### A table of elastic constant C44, minimum direct gap and bulk modulus for crystals of space group R-3m

Using the unnamed code with LDA, the elastic constant C44, minimum direct gap and bulk modulus were calculated for 9 crystals of space group R-3m, and the table below gives the values.

| crystal | C44 (GPa) | minimum direct gap (eV) | bulk modulus (GPa) |
|---|---|---|---|
| Cu2BrCl | 15.31 | 0.2 | 82.0 |
| Ag2BrCl | 16.89 | 0.4 | 66.0 |
| NaCoO2 | 86.38 | 0.9 | 168.9 |
| LiCoO2 | 67.37 | 1.0 | 173.2 |
| Y2ScGaN4 | 91.28 | 1.3 | 200.1 |
| Y2ScInN4 | 100.47 | 1.4 | 193.6 |
| Na2BrCl | 20.63 | 4.2 | 28.9 |
| Li2BrCl | 23.61 | 5.1 | 36.6 |
| MgCl2 | 5.66 | 5.4 | 24.5 |

Of all the entries, Y2ScInN4 reaches the highest elastic constant C44 and MgCl2 the lowest elastic constant C44, at 100.47 GPa and 5.66 GPa respectively. A tendency can be seen for the bulk modulus to be higher in crystals whose elastic constant C44 is higher. Compared with Cu2BrCl, Na2BrCl has the higher elastic constant C44 (20.63 GPa against 15.31 GPa). Even so, its bulk modulus is lower: 28.9 GPa against 82.0 GPa.